The data set contains 8 crystals of space group R3 that contain oxygen. For each, the density and volume per atom were calculated with PET-OMat-S+D3(BJ), using UPET 0.3.1.

| crystal | density (g/cm³) | volume per atom (Å³) |
|---|---|---|
| ScAlGaInO6 | 5.452 | 10.74 |
| InNi2SbO6 | 6.629 | 11.27 |
| VAl3O6 | 4.169 | 9.08 |
| MgZnSiGeO6 | 5.018 | 9.48 |
| Li7SbO6 | 3.479 | 9.08 |
| TaNbAg2O6 | 7.904 | 12.30 |
| YGaIn2O6 | 6.445 | 12.48 |
| Li7NbO6 | 3.103 | 9.08 |

Separating the 3 crystals that contain indium from the others gives mean values of the volume per atom of 11.50 Å³ and 9.80 Å³, respectively. A higher density goes, for most of the crystals, with a larger volume per atom. One case that departs from this is InNi2SbO6, whose density of 6.629 g/cm³ exceeds the 6.445 g/cm³ of YGaIn2O6, while its volume per atom of 11.27 Å³ is smaller than the 12.48 Å³ of YGaIn2O6. Throughout this data set, density is related to two other quantities: it is the mean atomic mass (in u) over the volume per atom (in Å³), times 1.6605 for a result in g/cm³.